The table lists the distance to the site's neighbours, maximum gap near the Fermi level and change in volume per atom of 7 germanium-doped crystals, calculated with r2SCAN+rVV10 in VASP 6.6.1.

```
crystal,crystal structure,defect,mean distance to neighbours (Å),max. gap near the Fermi level (eV),change in volume (%)
Al3GaO6,R3,"Ge-doped, cell of 40 atoms",2.06,3.742,2.181
BN,P-6m2,"Ge-doped, cell of 36 atoms",1.80,2.106,9.046
HgCN2,P2_1/c,"Ge-doped, cell of 32 atoms",1.94,1.831,4.722
PbO,P4/nmm,"Ge-doped, cell of 32 atoms",2.04,1.253,-2.142
WTe2,P6_3/mmc,"Ge-doped, cell of 24 atoms",2.49,0.519,-0.211
Sn2Sb2Te4S,P-3m1,"Ge-doped, cell of 36 atoms",3.04,0.255,-1.799
BiSb3Se6,R3m,"Ge-doped, cell of 30 atoms",2.83,0.222,-2.006
```

Ge-doped Al3GaO6 shows the largest maximum gap near the Fermi level in the table (3.742 eV). The smallest maximum gap near the Fermi level belongs to Ge-doped BiSb3Se6 (0.222 eV). The distance to the site's neighbours mostly decreases as the maximum gap near the Fermi level increases, with some exceptions. Ge-doped Al3GaO6 is an exception to this: its maximum gap near the Fermi level is larger than that of Ge-doped HgCN2 (3.742 eV against 1.831 eV), yet its distance to the site's neighbours is larger (2.06 Å against 1.94 Å).